### Mean nearest-neighbour distance and maximum zone-centre phonon frequency without LO shift for crystals of three elements

The values in the table are not measured but calculated: mean nearest-neighbour distance and maximum zone-centre phonon frequency without LO shift for 11 crystals of three elements, obtained with SevenNet-l3i5 in SevenNet. The mean atomic mass is taken from the formula, not computed in the calculations.

```json
[
  {"crystal": "ScBN2", "structure": "P3m1", "mean nearest-neighbour distance (Å)": 1.686, "max. phonon at Γ, no LO shift (cm⁻¹)": 1100.56, "mean atomic mass (u)": 20.95},
  {"crystal": "SnSiO4", "structure": "I4_1md", "mean nearest-neighbour distance (Å)": 1.822, "max. phonon at Γ, no LO shift (cm⁻¹)": 839.38, "mean atomic mass (u)": 35.13},
  {"crystal": "Ti2CN", "structure": "R-3m", "mean nearest-neighbour distance (Å)": 2.142, "max. phonon at Γ, no LO shift (cm⁻¹)": 651.62, "mean atomic mass (u)": 30.44},
  {"crystal": "Cr2CN", "structure": "P4/mmm", "mean nearest-neighbour distance (Å)": 2.057, "max. phonon at Γ, no LO shift (cm⁻¹)": 509.83, "mean atomic mass (u)": 32.50},
  {"crystal": "ZnHgF3", "structure": "R-3c", "mean nearest-neighbour distance (Å)": 2.185, "max. phonon at Γ, no LO shift (cm⁻¹)": 455.31, "mean atomic mass (u)": 64.59},
  {"crystal": "CoWSi", "structure": "half-Heusler", "mean nearest-neighbour distance (Å)": 2.406, "max. phonon at Γ, no LO shift (cm⁻¹)": 389.82, "mean atomic mass (u)": 90.29},
  {"crystal": "CoRu3Si8", "structure": "Pm-3m", "mean nearest-neighbour distance (Å)": 2.342, "max. phonon at Γ, no LO shift (cm⁻¹)": 368.19, "mean atomic mass (u)": 48.90},
  {"crystal": "AlAuSe2", "structure": "P3m1", "mean nearest-neighbour distance (Å)": 2.486, "max. phonon at Γ, no LO shift (cm⁻¹)": 341.10, "mean atomic mass (u)": 95.47},
  {"crystal": "AlInAs2", "structure": "R3m", "mean nearest-neighbour distance (Å)": 2.536, "max. phonon at Γ, no LO shift (cm⁻¹)": 319.20, "mean atomic mass (u)": 72.91},
  {"crystal": "NiPdW2", "structure": "Pmmm", "mean nearest-neighbour distance (Å)": 2.646, "max. phonon at Γ, no LO shift (cm⁻¹)": 225.70, "mean atomic mass (u)": 133.20},
  {"crystal": "Cs3LaBr6", "structure": "Fm-3m", "mean nearest-neighbour distance (Å)": 3.293, "max. phonon at Γ, no LO shift (cm⁻¹)": 162.58, "mean atomic mass (u)": 101.71}
]
```

Here the mean nearest-neighbour distance and the maximum zone-centre phonon frequency without LO shift tend to move in opposite directions. Not every pair follows this. Although Ti2CN has a larger mean nearest-neighbour distance than Cr2CN (2.142 Å against 2.057 Å), its maximum zone-centre phonon frequency without LO shift is higher (651.62 cm⁻¹ against 509.83 cm⁻¹).

If we separate the 3 crystals that contain nitrogen from the rest, the mean maximum zone-centre phonon frequency without LO shift is 754.00 cm⁻¹ for the first group and 387.66 cm⁻¹ for the second. The maximum zone-centre phonon frequency without LO shift ranges from 162.58 cm⁻¹ for Cs3LaBr6 up to 1100.56 cm⁻¹ for ScBN2.